The table lists the bulk moduli of 11 crystals of two elements, as calculated with LDA in the unnamed code. Values of mean atomic mass are taken from the formula and were not calculated.

| crystal | bulk modulus (GPa) | mean atomic mass (u) |
|---|---|---|
| TaC (rock salt) | 359 | 96.48 |
| Nb4N3 (I4/mmm) | 318 | 59.09 |
| Mo3Ge (Pm-3n) | 269 | 90.12 |
| Cu3Si (I4/mmm) | 183 | 54.68 |
| NiSb (NiAs type) | 140 | 90.23 |
| LuAg2 (I4/mmm) | 109 | 130.24 |
| LaRh (Cmcm) | 91 | 120.91 |
| LaN (P6_3mc) | 91 | 76.46 |
| Mg2Pt (I4/mcm) | 79 | 81.23 |
| TeO2 (Pbca) | 50 | 53.20 |
| TlI (CsCl type) | 28 | 165.64 |

The bulk modulus ranges from 28 GPa for TlI to 359 GPa for TaC. Across the table, the bulk modulus shows no clear dependence on the mean atomic mass.